# Mean nearest-neighbour distance, effective hole mass and minimum direct gap for crystals of three elements, as calculated

The table below lists the mean nearest-neighbour distance, effective hole mass and minimum direct gap of 16 crystals of three elements, all calculated with r2SCAN in VASP.

| crystal | mean nearest-neighbour distance (Å) | hole mass (mₑ) | minimum direct gap (eV) |
|---|---|---|---|
| In3Br2Cl (P-6m2) | 3.2512 | 0.296 | 1.49 |
| CsMnI3 (P6_3/mmc) | 3.1556 | 1.687 | 2.83 |
| HgPb3Te4 (R3m) | 2.9934 | 0.447 | 0.85 |
| Al3GaSb4 (Cc) | 2.6682 | 0.162 | 1.11 |
| MgCd2Se3 (I-4m2) | 2.6147 | 0.350 | 1.66 |
| CdHgS2 (R3m) | 2.5549 | 0.178 | 0.50 |
| MgHgS2 (I-42d) | 2.4754 | 0.574 | 1.70 |
| Mg5SeS4 (Imm2) | 2.4584 | 0.843 | 3.62 |
| Ga5As2P3 (C2) | 2.3785 | 0.189 | 1.77 |
| Ag3SiP7 (P2_1/m) | 2.2762 | 0.551 | 0.67 |
| CaTiN2 (P3m1) | 2.1461 | 0.706 | 2.34 |
| CaTiO3 (Amm2) | 1.9892 | 1.258 | 3.18 |
| B5As2P3 (C2) | 1.9813 | 0.254 | 2.39 |
| LiYO2 (P6_3/mmc) | 1.9045 | 1.393 | 3.89 |
| CdSiO3 (R32) | 1.8924 | 1.300 | 2.85 |
| TiSi2O6 (C2) | 1.6402 | 2.767 | 4.83 |

Of all the crystals in the table, TiSi2O6 has the largest minimum direct gap, 4.83 eV, and CdHgS2 the smallest, 0.50 eV. There is a tendency for the minimum direct gap and the effective hole mass to rise together: crystals with a larger minimum direct gap usually have a larger effective hole mass.

Ga5As2P3 and Ag3SiP7 go against this. Although Ga5As2P3 has the larger minimum direct gap of the two (1.77 eV and 0.67 eV), its effective hole mass of 0.189 mₑ is smaller than the 0.551 mₑ of Ag3SiP7. Averaged over the 4 crystals that contain oxygen, the minimum direct gap is 3.69 eV, compared with 1.74 eV for the remaining crystals.